For 9 crystals of two elements, the refractive indices were calculated with r2SCAN using the unnamed plane-wave code. The results are tabulated below. The mean atomic mass in the table was not calculated in these runs. It follows from the formula.

| crystal | mean atomic mass (u) | long-wavelength refractive index |
|---|---|---|
| LiF (rock salt) | 12.97 | 1.4 |
| CaF2 (Pnma) | 26.02 | 1.5 |
| Y2O3 (R-3c) | 45.16 | 2.0 |
| In2O3 (Pbcn) | 55.53 | 2.2 |
| CdS (R3m) | 72.23 | 2.3 |
| CdS (P3m1) | 72.23 | 2.3 |
| Y2S3 (P-3m1) | 54.80 | 2.5 |
| GaSe (Pnnm) | 74.35 | 2.7 |
| InS (Pnnm) | 73.44 | 2.8 |

InS came out with the highest refractive index (2.8), while LiF had the lowest refractive index (1.4). The table showed a tendency for the refractive index to be higher in crystals whose mean atomic mass was higher. One case ran the other way: CdS (R3m), with the higher mean atomic mass (72.23 u against 54.80 u for Y2S3), had a refractive index of 2.3, lower than the 2.5 of Y2S3. The 4 crystals that contain sulfur had a mean refractive index of 2.5. The others had a mean of 2.0.